# Densities of states near the Fermi level calculated for crystals that contain tantalum

For 12 crystals that contain tantalum, the densities of states near the Fermi level are given in the following table. The values were obtained from calculations with PBE in SIESTA 5.4.2. The structures were not relaxed in these calculations. They had already been relaxed with PBEsol. No calculation is needed for the mean atomic mass, since it follows from the formula of each crystal.

| crystal | DOS within 0.2 eV of the Fermi level (states/eV per atom) | mean atomic mass (u) |
|---|---|---|
| TaNbAl6 (C2/m) | 0.139 | 54.5 |
| Ta2C (CdI2 type) | 0.230 | 124.6 |
| Ta2WSi6 (C222) | 0.284 | 79.4 |
| TaW6 (C2/m) | 0.390 | 183.4 |
| TaNb2CN2 (P3m1) | 0.397 | 67.8 |
| Ti2TaWN4 (P3m1) | 0.402 | 64.6 |
| TiTaCr2C2 (P4mm) | 0.413 | 59.5 |
| TiTa2CrW2 (C2/m) | 0.435 | 138.2 |
| TaW2Mo3 (Pm) | 0.449 | 139.4 |
| Ti3Ta2CuRu4 (P4mm) | 0.455 | 97.3 |
| ScTaB2 (Pmn2_1) | 0.508 | 61.9 |
| TaNi3 (Pmmn) | 0.610 | 89.3 |

In this table, density of states near the Fermi level and mean atomic mass are not related in any clear way.